### The effective electron mass and band gap of crystals that contain aluminium from calculation

Each of the 11 crystals that contain aluminium in the table has been treated with PBE+D3(BJ) in CP2K 2026.2, and the effective electron mass and band gap given there are the results of these calculations. The crystal structures had been relaxed beforehand with PBEsol. Whether every crystal listed here can actually be made is not something such calculations reveal, and some are known only on paper.

| crystal | structure | electron mass (mₑ) | band gap (eV) |
|---|---|---|---|
| AlGaSe3 | Cm | 0.19 | 0.7 |
| Al3In2BN6 | P1 | 0.30 | 2.4 |
| AlGa2As2P | I-4m2 | 0.08 | 1.3 |
| ZnAlInO4 | Imma | 0.26 | 2.2 |
| AlGaAg2O4 | C2/m | 0.25 | 0.3 |
| ZnAl4CdO8 | Cm | 0.35 | 2.1 |
| Al2Ga2Bi2Se9 | Pbam | 0.14 | 0.5 |
| AlGaF6 | P4/mmm | 0.55 | 5.2 |
| ZnAlGaO4 | Imma | 0.29 | 3.2 |
| LaAl2BiO6 | P4/nbm | 0.57 | 2.8 |
| Al5As2P3 | R3m | 0.33 | 1.4 |

The table shows a general tendency for the effective electron mass to rise with the band gap, even if individual crystals depart from it. A comparison of AlGa2As2P with AlGaAg2O4 runs the other way. With 1.3 eV against 0.3 eV, the band gap of AlGa2As2P is larger, while its effective electron mass, 0.08 mₑ against 0.25 mₑ, is smaller. No crystal in the table exceeds LaAl2BiO6 in effective electron mass (0.57 mₑ), and none falls below AlGa2As2P (0.08 mₑ).